Calculated minimum direct gap, ionisation energy and electron affinity of single layers

Below are the minimum direct gap, ionisation energy and electron affinity of 8 single layers. The values are results of HSE06 calculations carried out with VASP. The calculations used crystal structures relaxed with rVV10.

| crystal | minimum direct gap (eV) | ionisation energy (eV) | electron affinity (eV) |
|---|---|---|---|
| SnS | 2.3 | 5.04 | 2.88 |
| SnSe | 1.5 | 4.73 | 3.24 |
| GeS | 2.6 | 5.46 | 3.01 |
| BN | 6.1 | 6.66 | 1.00 |
| GeSnBi4Te8 | 1.3 | 5.36 | 4.30 |
| HfIn2Se3 | 1.1 | 4.43 | 3.41 |
| WTe2 | 1.5 | 5.02 | 3.52 |
| BAs | 1.2 | 5.23 | 4.03 |

The electron affinity and the minimum direct gap tend to change in opposite directions: crystals with a larger electron affinity mostly have a smaller minimum direct gap. This does not hold for GeSnBi4Te8 and HfIn2Se3: GeSnBi4Te8 has the larger electron affinity of the two, 4.30 eV compared with 3.41 eV, while its minimum direct gap of 1.3 eV is larger than the 1.1 eV of HfIn2Se3. The minimum direct gap ranges from 1.1 eV for HfIn2Se3 to 6.1 eV for BN.